Data for crystals that contain boron: formation energy and mean nearest-neighbour distance

Listed below are 12 crystals that contain boron with their formation energy and mean nearest-neighbour distance. All values were computed with PBE+D3 using CP2K 2026.2.

```
crystal     structure  formation energy (eV/atom)  mean nearest-neighbour distance (Å)
AlBN2           P-6m2                      -0.498                                1.653
AlBN2            P3m1                      -1.067                                1.655
Ca4B3SbO10         Cm                      -2.664                                1.674
Ba2HgB2O6        R-3m                      -2.268                                1.749
AlBAsN          P-6m2                      -0.199                                1.879
BP           wurtzite                      -0.493                                1.953
B3SbAsP          P3m1                       0.085                                2.042
AlBP2              P1                      -0.305                                2.082
AlBP2            P3m1                      -0.293                                2.086
InB6Sb7          Fmm2                       0.889                                2.195
GaInBP3          P3m1                      -0.068                                2.209
In4B4As3P5       Pmm2                       0.085                                2.209
```

No crystal in the table exceeds InB6Sb7 in formation energy (0.889 eV/atom), and none falls below Ca4B3SbO10 (-2.664 eV/atom). The table shows a broad positive relation between mean nearest-neighbour distance and formation energy: a larger mean nearest-neighbour distance usually accompanies a higher formation energy. Counter to this, Ca4B3SbO10 combines a larger mean nearest-neighbour distance than AlBN2 (P-6m2) (1.674 Å against 1.653 Å) with a lower formation energy (-2.664 eV/atom against -0.498 eV/atom). The tendency also fails for AlBP2 (P1) relative to AlBAsN. With a larger mean nearest-neighbour distance (2.082 Å against 1.879 Å), AlBP2 (P1) has a formation energy of -0.305 eV/atom, which is lower than the -0.199 eV/atom of AlBAsN. Within the table, the 3 crystals that contain indium show a mean formation energy of 0.302 eV/atom, compared with -0.856 eV/atom for those that do not. Although AlBN2 (P3m1) and Ca4B3SbO10 nearly agree in mean nearest-neighbour distance, at 1.655 Å and 1.674 Å, their values of formation energy are distinct: -1.067 eV/atom and -2.664 eV/atom.